Minimum direct gaps across crystals of four elements

Below you'll find 10 crystals of four elements with their minimum direct gaps. These are calculated values. The method was revPBE, run in GPAW. The crystal structures had been relaxed beforehand with PBEsol, a different method from the one used here. Unlike the other columns, the mean atomic mass is fixed by the formula.

```json
[
  {"crystal": "BaSrTi2O6 (Fm-3m)", "minimum direct gap (eV)": 1.9, "mean atomic mass (u)": 42},
  {"crystal": "BaHfBi2O6 (R32)", "minimum direct gap (eV)": 0.7, "mean atomic mass (u)": 83},
  {"crystal": "ScTa2AlO8 (P2)", "minimum direct gap (eV)": 3.9, "mean atomic mass (u)": 47},
  {"crystal": "MgZnCdTe3 (P6_3mc)", "minimum direct gap (eV)": 1.2, "mean atomic mass (u)": 97},
  {"crystal": "Sr2ScNbO6 (Amm2)", "minimum direct gap (eV)": 1.7, "mean atomic mass (u)": 41},
  {"crystal": "Mg3TeSeS (P3m1)", "minimum direct gap (eV)": 1.6, "mean atomic mass (u)": 52},
  {"crystal": "K4NiPdAs4 (C2/m)", "minimum direct gap (eV)": 0.4, "mean atomic mass (u)": 62},
  {"crystal": "Ba2SrTi3O9 (Cmmm)", "minimum direct gap (eV)": 2.0, "mean atomic mass (u)": 43},
  {"crystal": "AlInCu2S4 (I-4)", "minimum direct gap (eV)": 0.9, "mean atomic mass (u)": 50},
  {"crystal": "ScGaP2O8 (P-4)", "minimum direct gap (eV)": 5.1, "mean atomic mass (u)": 25}
]
```

ScGaP2O8 comes out with the largest minimum direct gap, 5.1 eV. At the other end is K4NiPdAs4, with 0.4 eV. Crystals with a larger minimum direct gap mostly have a lower mean atomic mass. It is a tendency, not a strict rule. Compare ScTa2AlO8 with Sr2ScNbO6. ScTa2AlO8 has the larger minimum direct gap of the two, 3.9 eV against 1.7 eV. Its mean atomic mass is still higher, 47 u against 41 u. For the 3 crystals that contain scandium, I get a mean minimum direct gap of 3.6 eV. The remaining ones give 1.2 eV.